# Calculated lattice parameter a and density of states near the Fermi level of crystals of space group P4mm that contain iridium

The lattice parameter a and density of states near the Fermi level of 9 crystals of space group P4mm that contain iridium were calculated with PBEsol. The program was GPAW 26.7.0. The results are in the table.

| crystal | a (Å) | DOS within 0.2 eV of the Fermi level (states/eV per atom) |
|---|---|---|
| Al3NiCuIr | 2.95 | 0.238 |
| Al3NiPtIr | 2.94 | 0.314 |
| Al3CuPtIr | 3.02 | 0.317 |
| Al3CoPtIr | 2.87 | 0.367 |
| Al3CoNiIr | 2.92 | 0.406 |
| Al3NiRhIr | 2.96 | 0.425 |
| Ga4NiCu4Ir | 3.04 | 0.426 |
| Mn3Ir3Sn2 | 3.94 | 0.876 |
| NiAgIr2 | 2.71 | 1.029 |

The lattice parameter a ranges from 2.71 Å for NiAgIr2 to 3.94 Å for Mn3Ir3Sn2. Is the lattice parameter a related to the density of states near the Fermi level here? The table shows no clear link.